For 6 crystals that contain copper, the density of states near the Fermi level and Fermi velocity were obtained from r2SCAN+rVV10 calculations carried out in the unnamed plane-wave code, and the results are compiled below. The crystal structures were not relaxed in these calculations but taken from a prior relaxation with PBE. Unlike the other quantities, the mean atomic mass is fixed by the chemical formula and requires no calculation.

```
crystal          mean atomic mass (u)  DOS within 0.2 eV of the Fermi level (states/eV per atom)  mean Fermi velocity (×10⁵ m/s)
CuPt2 (I4/mmm)                    151                                                      1.125                            3.73
Ni2Cu (I4/mmm)                     60                                                      1.060                            2.83
CuIr2 (I4/mmm)                    149                                                      0.923                            3.78
CuAuPtRu (Pmm2)                   139                                                      0.833                            3.38
Co2Cu (I4/mmm)                     60                                                      0.752                            4.28
CoCuAuPt (Pmm2)                   129                                                      0.415                            5.64
```

Among the crystals listed, CoCuAuPt exhibits the highest Fermi velocity, at 5.64 ×10⁵ m/s, while Ni2Cu exhibits the lowest, at 2.83 ×10⁵ m/s. A higher Fermi velocity is generally accompanied by a lower density of states near the Fermi level, although the trend is not strict. An exception is provided by CuPt2 and Ni2Cu: CuPt2 has the higher Fermi velocity (3.73 ×10⁵ m/s against 2.83 ×10⁵ m/s), yet its density of states near the Fermi level is higher (1.125 states/eV per atom against 1.060 states/eV per atom).